# Crystals of three elements: refractive index at 193 nm and onset of strong absorption

The table lists refractive index at 193 nm and onset of strong absorption for 10 crystals of three elements. All values were calculated with r2SCAN (shifted to the HSE06 gap) in VASP 6.6.1.

| crystal | structure | refractive index at 193 nm | onset of absorption above 10 per μm (eV) |
|---|---|---|---|
| Pb3Te2Se | I4/mmm | 1.162 | 1.620 |
| Ba3PdO4 | I4/mmm | 2.115 | 4.509 |
| CuAsN2 | I-42d | 2.123 | 2.847 |
| Cu2GeS3 | Cc | 2.401 | 1.778 |
| LaSO | Cmce | 2.438 | 4.381 |
| Al3Ga5C6 | Pm | 2.622 | 3.584 |
| PbZrO3 | cubic perovskite | 2.740 | 4.114 |
| Ta2PdO6 | P-42_1m | 2.747 | 1.698 |
| AlCuS2 | R3m | 2.830 | 3.103 |
| MoSiGe | P3_212 | 2.909 | 1.460 |

The refractive index at 193 nm does not follow the onset of strong absorption in any clear way here. For MoSiGe, the refractive index at 193 nm is 2.909. No other crystal in the table reaches this value. At the other end, Pb3Te2Se has the lowest refractive index at 193 nm, 1.162.